Table: defect formation energy, density of states near the Fermi level, maximum shift of a host atom and outward shift of the neighbours of point defects in crystals that contain indium

The table below lists 8 point defects in crystals that contain indium with their defect formation energy, density of states near the Fermi level, maximum shift of a host atom and outward shift of the neighbours. All values were calculated with PBE in the unnamed plane-wave code.

```
crystal	crystal structure	defect	defect formation energy (eV)	DOS within 0.4 eV of the Fermi level (states/eV per atom)	max. shift of a host atom (Å)	mean outward shift of neighbours (Å)
Ga4In2Sb5P	Pm	P-on-Ga antisite (site 4 of 4), cell of 24 atoms	1.601	0.158	0.1	-0.01
ScNbInC	P6_3mc	Nb vacancy, cell of 31 atoms	4.728	0.564	0.1	0.10
Ta6In5	P6_3/mmc	In vacancy (next to 9 Ta), cell of 43 atoms	3.658	0.620	0.1	-0.08
In2Ni3S2	R-3m	Ni vacancy, cell of 27 atoms	0.698	0.469	0.3	-0.20
Ga2InAu2	P6_3/mmc	Au vacancy, cell of 29 atoms	1.265	0.408	0.3	-0.17
Li2In2Ag	R3m	Li-on-In antisite (next to 4 Ag, 3 In and 7 Li), cell of 35 atoms	-0.363	0.251	0.5	-0.09
In2CO	R3m	In vacancy (next to 1 C and 3 O), cell of 27 atoms	1.478	0.252	1.1	0.65
ScGa2InSe6	P-3m1	Se vacancy (next to 1 Ga and 3 In), cell of 39 atoms	0.823	0.295	1.7	-0.36
```

The Nb vacancy in ScNbInC has the highest defect formation energy of all entries (4.728 eV), while the Li-on-In antisite in Li2In2Ag has the lowest (-0.363 eV). In most cases, the crystal with the larger maximum shift of a host atom has the lower defect formation energy. This does not hold for the In vacancy in In2CO and the Ni vacancy in In2Ni3S2. The maximum shift of a host atom of the In vacancy in In2CO is larger (1.1 Å against 0.3 Å), but its defect formation energy of 1.478 eV is higher than the 0.698 eV of the Ni vacancy in In2Ni3S2.

The defect energies are for neutral defects, with atoms exchanged with the pure elements.